For this part of the report we calculated the volume per atom and density of 8 crystals that contain iridium using PBEsol in Quantum ESPRESSO, and the results are collected in the table.

| crystal | volume per atom (Å³) | density (g/cm³) |
|---|---|---|
| InCuAgIr (Pmmm) | 15.310 | 12.973 |
| IrRuSiGe (Pmn2_1) | 14.046 | 11.645 |
| Al4Ir2Ru2Mo (P3m1) | 16.637 | 8.766 |
| Ga2CuIr (Heusler) | 13.541 | 12.116 |
| RhIrO4 (Pmn2_1) | 10.442 | 9.518 |
| CoPtIrRuSi8 (Pmm2) | 14.492 | 7.372 |
| Al3Cu3Ir2 (P3m1) | 14.129 | 9.637 |
| IrWO5 (Amm2) | 13.000 | 8.322 |

In this table we could not see any clear relation between the volume per atom and the density. The density is the mean atomic mass divided by the volume per atom. With the mass in u and the volume in Å³, multiplying by 1.6605 gives the density in g/cm³. Keep in mind that these calculations cannot show whether every one of these crystals can be made. Some are only known on paper.